## Calculated Poisson's ratio and lattice parameter a for crystals of space group Pm-3m that contain phosphorus

The Poisson's ratio and lattice parameter a given below for 7 crystals of space group Pm-3m that contain phosphorus come from calculations with PBEsol in GPAW 26.7.0.

| crystal | Poisson's ratio | a (Å) |
|---|---|---|
| Al4As3P | 0.346 | 5.204 |
| Sc4As3P | 0.243 | 5.374 |
| Sc4AsP3 | 0.239 | 5.293 |
| Lu3InP | 0.238 | 5.031 |
| Ca3PCl3 | 0.231 | 5.624 |
| Sr3BiP | 0.217 | 5.702 |
| Ca3PN | 0.173 | 4.673 |

Across the table, the lattice parameter a ranges from 4.673 Å for Ca3PN to 5.702 Å for Sr3BiP. The Poisson's ratio does not follow the lattice parameter a in any evident way here.